# Computed electron affinity, ionisation energy and band gap for a set of films that contain selenium

Calculations with PBE in VASP provided the electron affinity, ionisation energy and band gap of 10 films that contain selenium, which are presented in the following table. Structural relaxation was carried out beforehand with a different method, PBEsol.

```
crystal,crystal structure,film,electron affinity (eV),ionisation energy (eV),band gap (eV)
CdHgTeSe(11-20),–,"9 Å, Se at the surface",4.549,5.30,0.8
ZnSe2(110),Pa-3,6.6 Å,4.218,5.01,0.8
Ge3Sn2Te3Se2(010),Cm,6.3 Å,4.191,4.43,0.2
Cd2TeSe(11-20),R3m,11.1 Å,4.144,5.37,1.2
GaCuSe2(110),I-42d,7.9 Å,3.998,5.12,1.1
Pb6Te3Se2S(010),C2/m,13.2 Å,3.921,4.65,0.7
GePb4Te4Se(11-20),R3m,8.8 Å,3.900,4.69,0.8
Pb5TeSeS3(11-20),R3m,4.3 Å,3.164,4.72,1.6
CsBSe3(001),P2_1/c,11.8 Å,3.044,4.61,1.6
RbBSe3(010),P2_1/c,12.3 Å,2.047,3.77,1.7
```

RbBSe3(010) shows the largest band gap in the set, 1.7 eV, while the smallest band gap, 0.2 eV, is found for Ge3Sn2Te3Se2(010). In the majority of cases, the crystals of larger band gap are those of smaller electron affinity. Cd2TeSe(11-20) and GePb4Te4Se(11-20) go against this tendency. Cd2TeSe(11-20) has the larger band gap of the two (1.2 eV against 0.8 eV). Yet its electron affinity is larger: 4.144 eV against 3.900 eV.